### Crystals that contain lithium: net spin moments per atom

Here are 8 crystals that contain lithium with their net spin moments per atom. The values come from PBEsol calculations run in CP2K. The geometries used here were relaxed with PBE first. Mean atomic mass comes from the formula alone, not from the calculations.

```
crystal            mean atomic mass (u)  net moment per atom (μB)
Li8CoO6 (P6_3cm)                     14                      0.33
Li3Ni2SbO6 (C2/m)                    30                      0.33
Li3Ni2SbO6 (C2/c)                    30                      0.33
Li4IrRuO6 (C2)                       35                      0.25
Li2NbOsO6 (R3)                       39                      0.21
Li2TaOsO6 (R3)                       48                      0.25
Rb2LiOs2O6 (R-3)                     59                      0.09
LiAg3Ir2O6 (C2/m)                    68                      0.16
```

For the 3 crystals that contain osmium, the net spin moment per atom averages 0.18 μB. The others average 0.28 μB. Net spin moment per atom and mean atomic mass tend to move in opposite directions here. The crystals with a larger net spin moment per atom mostly show a lower mean atomic mass. Li2TaOsO6 and Li2NbOsO6 go against this. Li2TaOsO6 has the larger net spin moment per atom of the two (0.25 μB against 0.21 μB), yet its mean atomic mass is higher: 48 u against 39 u.

Calculations like these don't tell us whether all of these crystals can actually be made. Some of them exist only on paper.